This table covers 10 films that contain titanium and gives electron affinity, ionisation energy and band gap for each. The values come from LDA calculations run in VASP 6.6.1. PBEsol was used for the relaxation that preceded these calculations.

\begin{tabular}{lrrrrr}
\hline
crystal & crystal structure & film & electron affinity (eV) & ionisation energy (eV) & band gap (eV) \\
\hline
Ti2N2O(010) & Cmc2\_1 & 12.0 Å & 2.998 & 4.931 & 1.9 \\
TiSiC2(11-20) & P3m1 & 9.7 Å & 3.654 & 4.551 & 0.9 \\
TiC(110) & zinc blende & 6.7 Å & 3.741 & 4.042 & 0.3 \\
ZrTiO4(001) & P2/c & 12.7 Å & 4.268 & 6.454 & 2.2 \\
TiSiO4(100) & Pmn2\_1 & 8.4 Å & 4.375 & 6.542 & 2.2 \\
HfTiO4(110) & Pmc2\_1 & 10.7 Å & 4.638 & 7.709 & 3.1 \\
TiO2(101) & P4\_2/mnm & 5.0 Å & 4.865 & 7.290 & 2.4 \\
Ti3SeO5(001) & – & 14 Å, Se at the surface & 5.337 & 6.824 & 1.5 \\
Ti3SO5(001) & – & 14 Å, S at the surface & 5.491 & 7.342 & 1.9 \\
Ti2GeSnO8(010) & Immm & 9.8 Å & 6.820 & 7.770 & 1.0 \\
\hline
\end{tabular}

Ionisation energy and electron affinity go together, as a rule. A higher ionisation energy mostly comes with a larger electron affinity. Compare Ti2N2O(010) with TiC(110). The ionisation energy is 4.931 eV for Ti2N2O(010) and 4.042 eV for TiC(110). The electron affinity is 2.998 eV and 3.741 eV. So Ti2N2O(010) has the higher ionisation energy and yet the smaller electron affinity. HfTiO4(110) and Ti3SeO5(001) are another exception. HfTiO4(110) has the higher ionisation energy, 7.709 eV against 6.824 eV. Yet its electron affinity is smaller, 4.638 eV against 5.337 eV. The ionisation energy ranges from 4.042 eV for TiC(110) to 7.770 eV for Ti2GeSnO8(010). Compare HfTiO4(110) (ionisation energy 7.709 eV, electron affinity 4.638 eV) with Ti2GeSnO8(010) (ionisation energy 7.770 eV, electron affinity 6.820 eV). The ionisation energy is nearly equal, the electron affinity is not.